The table lists the density of states near the Fermi level, mean nearest-neighbour distance and basal-plane phonon-limited resistivity at 300 K of 10 crystals of space group P6/mmm, which I calculated with r2SCAN in the unnamed plane-wave code.

```
crystal,DOS within 0.2 eV of the Fermi level (states/eV per atom),mean nearest-neighbour distance (Å),basal-plane phonon-limited resistivity at 300 K (μΩ cm)
ZrB2,0.1,2.07,4.9
CaPt6B2,0.3,2.24,8.5
YB2,0.3,2.17,14.2
TaCu2,0.3,2.50,42.6
TaB2,0.3,2.00,11.7
VB2,0.4,1.91,9.3
Ni3CuSn2,0.5,2.56,14.9
LaPt5,0.7,2.77,32.1
Ta4Al3,0.7,2.64,58.6
In2Ni3Au,0.8,2.59,15.7
```

The basal-plane phonon-limited resistivity at 300 K ranges from 4.9 μΩ cm for ZrB2 to 58.6 μΩ cm for Ta4Al3. Broadly, the mean nearest-neighbour distance rises with the basal-plane phonon-limited resistivity at 300 K across the table, though not in every case. One exception is TaCu2: its basal-plane phonon-limited resistivity at 300 K is higher than that of In2Ni3Au (42.6 μΩ cm against 15.7 μΩ cm), yet its mean nearest-neighbour distance is smaller (2.50 Å against 2.59 Å). The mean basal-plane phonon-limited resistivity at 300 K is 37.6 μΩ cm for the 3 crystals that contain tantalum and 14.2 μΩ cm for the remaining ones.